Overview of mean nearest-neighbour distance, effective hole mass, formation energy and effective electron mass for crystals that contain selenium

You'll find 18 crystals that contain selenium listed below together with their mean nearest-neighbour distance, effective hole mass, formation energy and effective electron mass, each calculated with MS2 using VASP.

| crystal | structure | mean nearest-neighbour distance (Å) | hole mass (mₑ) | formation energy (eV/atom) | electron mass (mₑ) |
|---|---|---|---|---|---|
| BiSeI | Pnma | 2.892 | 0.899 | -0.469 | 0.31 |
| Bi4Se4I3Br | Pm | 2.878 | 1.530 | -0.496 | 0.33 |
| BiSeBr | Pnma | 2.845 | 1.272 | -0.586 | 0.42 |
| CdPbSe2 | P-4m2 | 2.742 | 0.679 | -0.382 | 0.31 |
| Cd5Te2Se2S | Imm2 | 2.667 | 0.216 | -0.492 | 0.09 |
| MgHgTeSe | Pmm2 | 2.666 | 0.211 | -0.641 | 0.10 |
| MgCdTeSe | Pmm2 | 2.663 | 0.349 | -0.802 | 0.16 |
| MgPbSe2 | P6_3mc | 2.662 | 0.560 | -0.775 | 0.74 |
| Cd4Te2SeS | P3m1 | 2.657 | 0.219 | -0.462 | 0.09 |
| Mg2HgPbSe4 | P3m1 | 2.635 | 0.304 | -0.762 | 0.15 |
| MgHgSe2 | P6_3mc | 2.601 | 0.171 | -0.758 | 0.07 |
| MgMnTeSe | Pmm2 | 2.590 | 0.840 | -0.789 | 0.53 |
| Mg4HfTiSe8 | P222_1 | 2.571 | 0.579 | -1.270 | 1.05 |
| MgCdHg2SeS3 | Pm | 2.521 | 0.220 | -0.577 | 0.08 |
| ZnCdSe2 | P-4m2 | 2.510 | 0.237 | -0.603 | 0.10 |
| Mg2CdHgSeS3 | Amm2 | 2.493 | 0.464 | -0.927 | 0.19 |
| Mg3CdSeS3 | Amm2 | 2.478 | 0.537 | -1.283 | 0.23 |
| K3NaSe2O6 | P-3 | 2.042 | 2.321 | -1.573 | 1.34 |

On the whole, crystals with a higher formation energy also have a larger mean nearest-neighbour distance, though not without exceptions. MgCdHg2SeS3 has a higher formation energy than MgCdTeSe (-0.577 eV/atom against -0.802 eV/atom), but its mean nearest-neighbour distance, 2.521 Å, is smaller than that of MgCdTeSe, 2.663 Å.

The 3 crystals that contain bismuth have a mean formation energy of -0.517 eV/atom, compared with -0.806 eV/atom for the rest. The formation energy ranges from -1.573 eV/atom for K3NaSe2O6 up to -0.382 eV/atom for CdPbSe2.